This table gives the mean nearest-neighbour distance and surface energy of 8 films with (001) faces as calculated with r2SCAN in the unnamed code.

```
crystal     crystal structure    film  mean nearest-neighbour distance (Å)  surface energy (J/m²)
Ag(001)                   fcc  10.3 Å                               2.8785                   0.99
PtSn4(001)               Ccce   9.6 Å                               2.6941                   0.65
NiSi(001)               P2_13   4.5 Å                               2.2711                   1.02
RuP3(001)                 P-1  10.9 Å                               2.2160                   1.88
RuS2(001)                Pa-3   8.4 Å                               2.2116                   1.27
HfN(001)            rock salt   6.8 Å                               2.1983                   1.63
ScN(001)            rock salt  11.3 Å                               2.1983                   1.37
Ti2N(001)              rutile   6.0 Å                               1.9708                   2.87
```

Crystals with a higher surface energy tend to have a smaller mean nearest-neighbour distance. The surface energy of RuP3(001) is higher than that of ScN(001), 1.88 J/m² compared with 1.37 J/m², and still its mean nearest-neighbour distance is larger: 2.2160 Å for RuP3(001), 2.1983 Å for ScN(001).